Fermi velocity and lattice parameter a of crystals of the CsCl type that contain scandium

The Fermi velocity and lattice parameter a listed here for 6 crystals of the CsCl type that contain scandium are calculated values (PBE, CP2K).

| crystal | mean Fermi velocity (×10⁵ m/s) | a (Å) |
|---|---|---|
| ScPd | 6.20 | 3.3132 |
| ScCu | 4.85 | 3.2603 |
| ScAl | 4.65 | 3.3784 |
| ScGa | 3.94 | 3.3610 |
| ScCd | 3.31 | 3.5453 |
| MgSc | 3.29 | 3.6163 |

No crystal in the table exceeds MgSc in lattice parameter a (3.6163 Å), and none falls below ScCu (3.2603 Å). Sorting by lattice parameter a roughly reverses the order by Fermi velocity, with lower Fermi velocities mostly among crystals of larger lattice parameter a. The tendency fails for ScPd compared with ScCu. Its lattice parameter a is larger (3.3132 Å against 3.2603 Å), but its Fermi velocity is higher (6.20 ×10⁵ m/s against 4.85 ×10⁵ m/s).